# Maximum zone-centre phonon frequency without LO shift and Debye temperature of crystals that contain arsenic

I ran LDA calculations in the unnamed code for 6 crystals that contain arsenic, and the table collects their maximum zone-centre phonon frequency without LO shift and Debye temperature.

| crystal | structure | max. phonon at Γ, no LO shift (cm⁻¹) | elastic Debye temperature (K) |
|---|---|---|---|
| PtGeAs | half-Heusler | 167.14 | 206.6 |
| CuGeAs | half-Heusler | 157.43 | 256.8 |
| GaNiAs | half-Heusler | 205.03 | 299.6 |
| BaBiAsO6 | P312 | 651.66 | 342.7 |
| CaBiAsO6 | P312 | 657.76 | 424.4 |
| Al2AsP | P3m1 | 456.86 | 449.4 |

Of all entries, Al2AsP has the highest Debye temperature, at 449.4 K, and PtGeAs has the lowest, at 206.6 K. Sorting by Debye temperature puts the crystals roughly, but not exactly, in order of rising maximum zone-centre phonon frequency without LO shift. One exception is CuGeAs: its Debye temperature is higher than that of PtGeAs (256.8 K against 206.6 K), yet its maximum zone-centre phonon frequency without LO shift is lower (157.43 cm⁻¹ against 167.14 cm⁻¹).